## The electron affinity and band gap of films with (001) faces

The following table holds results for 7 films with (001) faces, namely their electron affinity and band gap. These were computed with HSE06 in VASP 6.6.1. The calculations start from structures that were relaxed earlier with PBEsol.

| crystal | crystal structure | film | electron affinity (eV) | band gap (eV) |
|---|---|---|---|---|
| KCl(001) | – | 12 Å, K at the surface | 1.0 | 6.24 |
| LiAlO2(001) | P4_12_12 | 14.1 Å | 2.0 | 5.54 |
| Ta2O5(001) | C2/c | 10.7 Å | 4.9 | 4.00 |
| TiO2(001) | P2_1/c | 9.9 Å | 4.3 | 4.35 |
| HfNb2O6(001) | P4_2/mnm | 4.5 Å | 2.6 | 2.99 |
| ZrHfO4(001) | – | 7 Å, O at the surface | 1.7 | 5.20 |
| InCl(001) | – | 9 Å, In at the surface | 3.1 | 2.28 |

As a general tendency, the band gap and the electron affinity move in opposite directions: crystals whose band gap is larger usually have a smaller electron affinity. This does not hold for Ta2O5(001) and InCl(001). Although Ta2O5(001) has the larger band gap of the two (4.00 eV against 2.28 eV), its electron affinity is larger, at 4.9 eV against 3.1 eV. Looking at the electron affinity column, Ta2O5(001) comes out on top with 4.9 eV and KCl(001) at the bottom with 1.0 eV.